### Calculated outward shift of the neighbours, density of states near the Fermi level, maximum shift of a host atom and defect formation energy for point defects in crystals that contain silicon

Here you find calculated outward shift of the neighbours, density of states near the Fermi level, maximum shift of a host atom and defect formation energy for 8 point defects in crystals that contain silicon. The method is PBE, and the program is GPAW.

| crystal | crystal structure | defect | mean outward shift of neighbours (Å) | DOS within 0.4 eV of the Fermi level (states/eV per atom) | max. shift of a host atom (Å) | defect formation energy (eV) |
|---|---|---|---|---|---|---|
| Si6SnC | R3m | C vacancy, cell of 31 atoms | 0.43 | 0.22 | 1.66 | −0.9 |
| Si2GeSn | P3m1 | Ge-on-Si antisite (next to 1 Ge and 3 Si), cell of 36 atoms | 0.05 | 0.13 | 0.05 | −0.1 |
| SiGe4Sn3 | P-43m | Si-on-Sn antisite, cell of 32 atoms | −0.18 | 0.07 | 0.18 | 0.2 |
| Si4Ge3C | Amm2 | C vacancy, cell of 31 atoms | −0.03 | 0.25 | 0.29 | 0.4 |
| WSiC2 | P6_3mc | C vacancy (next to 3 Si and 1 W), cell of 31 atoms | −0.16 | 0.41 | 0.33 | 1.4 |
| W4Si7Ge | Amm2 | Si vacancy (site 5 of 5), cell of 23 atoms | −0.03 | 0.33 | 0.15 | 2.5 |
| Si2C | P3m1 | C vacancy (site 2 of 2), cell of 23 atoms | −0.10 | 0.29 | 0.22 | 3.3 |
| NbSi2C3 | P3m1 | Si vacancy (site 2 of 2), cell of 23 atoms | 0.20 | 0.27 | 0.23 | 4.8 |

Compare the defect formation energy and density of states near the Fermi level columns. Mostly, where the defect formation energy is higher, the density of states near the Fermi level is higher too. Not all crystals follow it. The Si vacancy in NbSi2C3 has a higher defect formation energy than the C vacancy in WSiC2, 4.8 eV versus 1.4 eV. Its density of states near the Fermi level, however, is lower: 0.27 states/eV per atom versus 0.41 states/eV per atom. The mean density of states near the Fermi level is 0.14 states/eV per atom for the 3 crystals that contain tin. It is 0.31 states/eV per atom for the remaining crystals. Each defect is neutral. Its energy counts atoms that are exchanged with the pure elements.